# Outward shift of the neighbours and maximum shift of a host atom of point defects in crystals that contain gallium

Calculations with PBE in VASP give the outward shift of the neighbours and maximum shift of a host atom shown here. The set holds 10 point defects in crystals that contain gallium.

| crystal | crystal structure | defect | mean outward shift of neighbours (Å) | max. shift of a host atom (Å) |
|---|---|---|---|---|
| Al2GaAs3 | P3m1 | Ga-on-Al antisite (site 3 of 4), cell of 36 atoms | 0.01 | 0.0 |
| Ga2AsP | R3m | As-on-P antisite, cell of 28 atoms | 0.08 | 0.1 |
| AlGaInAs3 | P3m1 | Al-on-As antisite (next to 3 Al and 1 Ga), cell of 24 atoms | 0.07 | 0.1 |
| GaInSb2 | P-4m2 | In-on-Ga antisite, cell of 32 atoms | 0.13 | 0.1 |
| GaIn3As3P | Pm | Ga-on-As antisite (site 3 of 3), cell of 32 atoms | 0.00 | 0.2 |
| ScAlGa2N4 | P3m1 | Al vacancy, cell of 31 atoms | 0.25 | 0.3 |
| Al3Ga2Sb5 | R3m | Sb-on-Ga antisite (site 1 of 2), cell of 30 atoms | 0.26 | 0.3 |
| GaInSbP | P3m1 | Ga vacancy (site 3 of 3), cell of 35 atoms | 0.09 | 0.4 |
| Ga3In2Sb5 | R3m | Sb vacancy (site 5 of 5), cell of 29 atoms | -0.30 | 0.8 |
| AlGa3InSb5 | R3m | Sb vacancy (next to 4 Ga), cell of 29 atoms | -0.02 | 0.9 |

In this table, maximum shift of a host atom and outward shift of the neighbours show no clear relation. Split the table in two. The 6 crystals that contain indium average 0.00 Å in outward shift of the neighbours, the others 0.15 Å. The largest outward shift of the neighbours belongs to the Sb-on-Ga antisite in Al3Ga2Sb5 (0.26 Å). The smallest outward shift of the neighbours belongs to the Sb vacancy in Ga3In2Sb5 (-0.30 Å).